Values of formation energy and band gap obtained for crystals that contain magnesium

The following table contains the formation energy and band gap of 19 crystals that contain magnesium. These values were obtained by calculation with PBEsol, run in Quantum ESPRESSO 7.5.

| crystal | structure | formation energy (eV/atom) | band gap (eV) |
|---|---|---|---|
| LiMgAlF6 | P312 | -3.4329 | 7.6 |
| Mg2Zn5O7 | R3m | -1.8022 | 1.0 |
| Ca3MgO4 | Pm-3m | -2.9005 | 3.5 |
| MgSiP2O8 | Amm2 | -2.3613 | 3.4 |
| BaSrMg4Sb4 | C2/m | -0.7730 | 0.9 |
| MgCuO2 | Amm2 | -1.6198 | 0.0 |
| Mg3Al2O6 | R3m | -2.7934 | 3.6 |
| Mg4CdSnO6 | P-3m1 | -2.1030 | 0.7 |
| BaCaY2Mg8 | P3m1 | -0.0654 | 0.0 |
| MgTi4MnO8 | F-43m | -2.7470 | 0.0 |
| MgHg3Se2S2 | R3m | -0.4622 | 0.0 |
| MgBe2PN | C2/m | -0.5977 | 0.2 |
| MgGeO2 | R-3m | -1.6701 | 0.9 |
| SrMgTeSe | R3m | -1.4172 | 1.8 |
| MgZn3Se4 | I-42m | -0.7909 | 1.5 |
| MgHfO3 | I4/mcm | -2.9455 | 2.1 |
| Mg7Pd3 | Im-3m | -0.3985 | 0.0 |
| MgMn4S6 | R-3 | -0.7345 | 0.0 |
| MgSiO3 | R32 | -2.7326 | 5.1 |

No crystal in the table exceeded BaCaY2Mg8 in formation energy (-0.0654 eV/atom), and none fell below LiMgAlF6 (-3.4329 eV/atom). The table showed a tendency for the band gap to be smaller in crystals where the formation energy was higher. One exception was MgZn3Se4, whose formation energy of -0.7909 eV/atom was higher than the -2.7470 eV/atom of MgTi4MnO8, while its band gap, 1.5 eV, was larger than that of MgTi4MnO8, 0.0 eV. In the comparison of SrMgTeSe with Mg4CdSnO6, the tendency did not hold either. SrMgTeSe reached the higher formation energy of the two (-1.4172 eV/atom versus -2.1030 eV/atom), yet its band gap (1.8 eV) was larger than that of Mg4CdSnO6 (0.7 eV). The 10 crystals that contain oxygen had a mean formation energy of -2.3675 eV/atom, compared with -0.9636 eV/atom for the others.